Calculations with GFN1-xTB, performed in tblite 0.8.0, provide the shear modulus, longitudinal speed of sound and transverse speed of sound of the 10 crystals of space group Pmm2 gathered in the following table.

```
crystal    shear modulus (GPa)  longitudinal speed of sound (km/s)  transverse speed of sound (km/s)
Ga4SbAs3                 26.93                                4.24                               2.3
In2AsP                   18.47                                4.07                               1.9
GaAl3As4                 28.30                                4.93                               2.6
Ga3InSbN3                38.59                                4.77                               2.5
AlGaIn2P4                29.56                                5.32                               2.7
Al5GaAsP5                36.15                                6.50                               3.6
Al4As3N                  30.29                                5.33                               2.8
Si5Ge6Sn                 36.07                                5.52                               3.0
Al4As3P                  30.50                                5.59                               3.0
Si3SnC4                 117.86                                8.86                               5.1
```

A higher longitudinal speed of sound generally goes along with a higher transverse speed of sound in this set. The longitudinal speed of sound ranges from 4.07 km/s for In2AsP to 8.86 km/s for Si3SnC4.